**Surface energy and minimum direct gap of films with (010) faces that contain oxygen**

The table below lists the surface energy and minimum direct gap of 12 films with (010) faces that contain oxygen, all calculated with PBEsol in VASP.

| crystal | crystal structure | film | surface energy (J/m²) | minimum direct gap (eV) |
|---|---|---|---|---|
| ZrHfO4(010) | P2_1/m | 6.9 Å | 1.39 | 4.3 |
| SiGeO4(010) | Pc | 10.2 Å | 1.33 | 3.6 |
| TiO2(010) | Pnma | 5.6 Å | 0.31 | 3.5 |
| VTlO3(010) | Pbcm | 5.5 Å | 0.21 | 3.1 |
| HfTiO4(010) | Pc | 9.9 Å | 1.56 | 3.1 |
| MgV2O6(010) | C2/m | 6.9 Å | 0.50 | 2.7 |
| HfO2(010) | P2_12_12 | 5.1 Å | 2.68 | 2.2 |
| In2SiSnO7(010) | Cm | 4.4 Å | 1.18 | 1.9 |
| HfSnO4(010) | Cmmm | 13.7 Å | 1.24 | 1.9 |
| SiO2(010) | Cc | 8.7 Å | 1.83 | 1.7 |
| MgZnCdO3(010) | Cm | 5.0 Å | 1.09 | 1.7 |
| Au2O3(010) | Fdd2 | 12.8 Å | 1.30 | 0.3 |

No obvious pattern links the surface energy of these crystals to their minimum direct gap. The largest minimum direct gap in the table belongs to ZrHfO4(010) (4.3 eV), and the smallest to Au2O3(010) (0.3 eV).